Here are 17 crystals that contain nitrogen. Their transverse speed of sound and elastic constant C11 were calculated with MACE-MPA-0 in MACE.

```
crystal     structure  transverse speed of sound (km/s)  C11 (GPa)
Al2PN             R3m                             4.427      174.6
Sn3N4          P6_3/m                             2.528      178.1
ScGa3In2N6       P31m                             3.053      181.2
Mg4VN4          P-43m                             5.059      248.5
InN         rock salt                             3.373      275.3
MgZrN2           P3m1                             3.791      279.9
Nb4VN5         I4/mmm                             3.395      387.4
Si3Ge3N8           R3                             5.080      394.8
Sc5InN6         P-3m1                             5.156      395.4
HfCr3N4         Pm-3m                             3.216      410.3
ZrHfTi2N4      P4/mmm                             4.037      433.9
Nb2VCN2         P-3m1                             4.231      444.6
Zr4HfN5          I4/m                             3.909      464.7
ZrNbWN3          I4mm                             3.277      513.6
HfNbCN         P4/mmm                             3.934      556.5
NbMo2N3         P-3m1                             4.567      599.1
TaW2N3          P-62c                             3.192      688.2
```

Here the transverse speed of sound and the elastic constant C11 look unrelated. Sc5InN6 tops the table in transverse speed of sound with 5.156 km/s, while Sn3N4 sits at the bottom with 2.528 km/s.